Computed values for crystals of space group P6_3/mmc that contain boron: net spin moment per atom outside the frozen 4f shells and formation energy

I calculated the net spin moment per atom outside the frozen 4f shells and formation energy of 8 crystals of space group P6_3/mmc that contain boron with PBE, using VASP 6.6.1, and put the results in the table below. The average atomic mass is fixed by the formula, so it doesn't depend on the calculations.

\begin{tabular}{lrrr}
\hline
crystal & net moment per atom, without frozen 4f (μB) & formation energy (eV/atom) & mean atomic mass (u) \\
\hline
Sm3Fe3B2C3 & 0.31 & 0.070 & 61 \\
ErZr2V3B5 & 0.00 & -0.115 & 51 \\
HoFe3B3 & 0.00 & -0.066 & 52 \\
Tb2HoNi7B2 & 0.00 & -0.507 & 76 \\
Er3Cr7BC & 0.00 & 0.126 & 74 \\
Tb3Ni7B2 & 0.00 & -0.498 & 76 \\
Pr3Co7B2 & 0.00 & -0.183 & 71 \\
PrCr3B3 & 0.05 & 0.192 & 47 \\
\hline
\end{tabular}

As a rough trend, the entries with a higher formation energy have a lower mean atomic mass. I'd point to Er3Cr7BC and ErZr2V3B5 as one exception. The formation energy is 0.126 eV/atom for Er3Cr7BC and -0.115 eV/atom for ErZr2V3B5, while the mean atomic mass is 74 u for Er3Cr7BC and 51 u for ErZr2V3B5, so the mean atomic mass of Er3Cr7BC is higher despite its higher formation energy. I get the highest formation energy for PrCr3B3, 0.192 eV/atom, and the lowest formation energy for Tb2HoNi7B2, -0.507 eV/atom.